Values of Poisson's ratio, volume per atom, formation energy and bulk modulus for 16 crystals of three elements. They were calculated in MACE 0.3.16 with MACE-MPA-0+D3(BJ).

| crystal | Poisson's ratio | volume per atom (Å³) | formation energy (eV/atom) | bulk modulus (GPa) |
|---|---|---|---|---|
| Bi2Te2Se (R3m) | 0.29 | 32.11 | −0.303 | 34 |
| GaInSb2 (P-4m2) | 0.32 | 31.63 | −0.069 | 49 |
| In2SeS (P-3m1) | 0.29 | 28.80 | −0.550 | 33 |
| RbKS3 (Cmc2_1) | 0.29 | 28.57 | −0.959 | 20 |
| ZrSiO4 (F-43m) | 0.43 | 23.98 | −3.008 | 100 |
| Sn3Se2S4 (P3m1) | 0.25 | 23.52 | −0.495 | 35 |
| HfSn3S8 (C2/m) | 0.26 | 22.06 | −0.820 | 45 |
| Sr3ZnO4 (Pm-3m) | 0.23 | 15.62 | −2.472 | 99 |
| Ga2Ge4O11 (P-1) | 0.22 | 14.78 | −1.850 | 41 |
| Mg2SO4 (P2/c) | 0.26 | 14.62 | −1.772 | 44 |
| La2SeO6 (C2/c) | 0.34 | 14.34 | −2.641 | 116 |
| Zr3Si3N8 (Pm) | 0.43 | 13.53 | −1.156 | 127 |
| Mg2GeO4 (I-42d) | 0.31 | 12.26 | −2.510 | 82 |
| GaAlN2 (Pmn2_1) | 0.25 | 10.94 | −1.091 | 182 |
| Al5GaN6 (R32) | 0.28 | 9.91 | −1.264 | 227 |
| ScTiO3 (Pmn2_1) | 0.28 | 9.74 | −3.329 | 189 |

The bulk modulus of Al5GaN6 is 227 GPa, the highest here. The bulk modulus of RbKS3 is 20 GPa, the lowest here. A higher bulk modulus mostly goes with a smaller volume per atom in this table. Compare ZrSiO4 with Mg2SO4. ZrSiO4 has the higher bulk modulus (100 GPa against 44 GPa), but its volume per atom is larger (23.98 Å³ against 14.62 Å³). GaInSb2 and Sn3Se2S4 do not follow the trend either. The bulk modulus of GaInSb2 (49 GPa) is higher than that of Sn3Se2S4 (35 GPa), but the volume per atom of GaInSb2 (31.63 Å³) is larger than the volume per atom of Sn3Se2S4 (23.52 Å³). Split the table by whether the crystals contain nitrogen. The 3 that do have a mean bulk modulus of 179 GPa. The others average 68 GPa.